## Band gap, effective electron mass and effective hole mass for a set of crystals that contain antimony

This table lists the band gap, effective electron mass and effective hole mass of 6 crystals that contain antimony, which I calculated with TPSS in VASP 6.6.1. I took the crystal structures as relaxed with PBE+D3(BJ) and did not relax them again. Calculations of this kind do not show whether all of these crystals can be made, and some of them exist only on paper.

| crystal | band gap (eV) | electron mass (mₑ) | hole mass (mₑ) |
|---|---|---|---|
| BiSbS3 (C2/m) | 0.6 | 0.215 | 1.83 |
| InSbS3 (C2/m) | 1.1 | 0.375 | 0.70 |
| InSbS3 (R3m) | 0.8 | 0.259 | 0.68 |
| BiSbTeSe2 (R-3m) | 0.4 | 0.119 | 0.15 |
| BiSbTeSe2 (R3m) | 0.4 | 0.124 | 0.13 |
| BiSb3Te2Se4 (Pm) | 0.3 | 0.123 | 0.12 |

Most crystals with a larger band gap also come out with a larger effective electron mass. Against this tendency, the effective electron mass of BiSbTeSe2 (R-3m) (0.119 mₑ) is smaller than that of BiSb3Te2Se4 (0.123 mₑ), although BiSbTeSe2 (R-3m) has a larger band gap (0.4 eV against 0.3 eV).